**Volume per atom, Young's modulus and elastic constant C44 of crystals of space group Pm-3m**

The volume per atom, Young's modulus and elastic constant C44 given here for 21 crystals of space group Pm-3m were obtained by calculation, using SevenNet-l3i5 as implemented in SevenNet. Please keep in mind that the mean atomic mass follows from the formula alone and did not come out of the calculations.

\begin{tabular}{lrrrr}
\hline
crystal & volume per atom (Å³) & Young's modulus (GPa) & mean atomic mass (u) & C44 (GPa) \\
\hline
Te & 32.7 & 20 & 128 & 3 \\
Bi & 35.2 & 33 & 209 & 5 \\
Te3Se5 & 26.2 & 14 & 97 & 6 \\
La3YO & 28.2 & 42 & 104 & 13 \\
NdNi3C & 12.9 & 81 & 66 & 14 \\
La3GaO & 25.7 & 50 & 100 & 16 \\
La3ScO & 26.4 & 52 & 96 & 16 \\
Sr3SnO & 27.8 & 49 & 80 & 20 \\
YTi3N & 16.4 & 59 & 49 & 20 \\
MgSc3C & 19.3 & 111 & 34 & 35 \\
MgZn3Se4 & 19.8 & 82 & 67 & 35 \\
Ca3SnO & 22.8 & 81 & 51 & 36 \\
Ca3BiN & 23.8 & 88 & 69 & 36 \\
Mg3ZnSe4 & 20.6 & 86 & 57 & 36 \\
Ca3SbN & 23.2 & 90 & 51 & 38 \\
Sc3CuO & 16.2 & 109 & 43 & 38 \\
Ta4CN3 & 10.9 & 220 & 97 & 40 \\
Sc3InC & 18.9 & 134 & 52 & 45 \\
Mg3ZnS4 & 17.7 & 102 & 33 & 46 \\
Hf3CrN4 & 11.2 & 251 & 80 & 70 \\
ZrHf3N4 & 11.8 & 311 & 85 & 93 \\
\hline
\end{tabular}

The Young's modulus and the elastic constant C44 tend to go together in this table: a higher Young's modulus usually comes with a higher elastic constant C44. Not every pair follows the trend. NdNi3C, whose Young's modulus is higher than that of Sr3SnO (81 GPa versus 49 GPa), has an elastic constant C44 of 14 GPa, which is lower than the 20 GPa found for Sr3SnO. MgSc3C and Ca3SbN also go against the tendency. Of the two, MgSc3C has the higher Young's modulus (111 GPa versus 90 GPa), and still its elastic constant C44 is lower, with 35 GPa for MgSc3C against 38 GPa for Ca3SbN.